## Formation energy, mean nearest-neighbour distance, density and density of states near the Fermi level of crystals that contain titanium

Below are formation energy, mean nearest-neighbour distance, density and density of states near the Fermi level for 16 crystals that contain titanium. The values come from PBEsol calculations run in VASP 6.6.1.

| crystal | structure | formation energy (eV/atom) | mean nearest-neighbour distance (Å) | density (g/cm³) | DOS within 0.2 eV of the Fermi level (states/eV per atom) |
|---|---|---|---|---|---|
| Ti2CdPb | Pmmm | -0.002 | 2.933 | 9.10 | 0.82 |
| TiMo5 | P2/m | -0.097 | 2.683 | 9.54 | 0.60 |
| ZrTiCu | I4mm | -0.114 | 2.701 | 6.70 | 0.60 |
| TiPd5 | F-43m | -0.180 | 2.679 | 10.44 | 0.73 |
| HfTiCo4Ge4 | Cmmm | -0.422 | 2.392 | 9.06 | 0.65 |
| TiTaSi2 | Pmm2 | -0.464 | 2.584 | 7.97 | 0.55 |
| HfTi2Si3 | Cmmm | -0.568 | 2.623 | 6.57 | 0.52 |
| HfTiCuAs3 | Pmm2 | -0.642 | 2.609 | 8.58 | 0.47 |
| Hf2TiVSi4 | Pm | -0.716 | 2.497 | 7.70 | 0.49 |
| SmTi2AlN | P4/mmm | -0.761 | 2.315 | 5.81 | 1.88 |
| TiTaNbC3 | I4mm | -0.779 | 2.163 | 9.28 | 0.33 |
| Ti2Al3IrRu4 | P4mm | -0.788 | 2.587 | 9.43 | 0.48 |
| LiTiPt2 | Heusler | -0.802 | 2.632 | 13.15 | 0.65 |
| Ti4Al2CN | P-3m1 | -1.031 | 2.264 | 4.25 | 0.44 |
| Ti5Se4 | I4/m | -1.142 | 2.583 | 5.85 | 0.72 |
| Zr2TiMoN4 | P2/m | -1.555 | 2.169 | 7.45 | 0.35 |

Ti2CdPb has the largest mean nearest-neighbour distance in the table, 2.933 Å. TiTaNbC3 has the smallest, 2.163 Å. Mean nearest-neighbour distance and formation energy tend to rise together. A larger mean nearest-neighbour distance usually comes with a higher formation energy. LiTiPt2 and HfTiCo4Ge4 go against this. LiTiPt2 has the larger mean nearest-neighbour distance (2.632 Å against 2.392 Å), yet its formation energy is lower: -0.802 eV/atom against -0.422 eV/atom. Likewise, Ti5Se4 does not follow the rule when set against TiTaNbC3. Its mean nearest-neighbour distance is larger (2.583 Å against 2.163 Å), but its formation energy is lower (-1.142 eV/atom against -0.779 eV/atom). With mean nearest-neighbour distance values of 2.584 Å and 2.583 Å, TiTaSi2 and Ti5Se4 are almost alike. In formation energy they are not: -0.464 eV/atom against -1.142 eV/atom.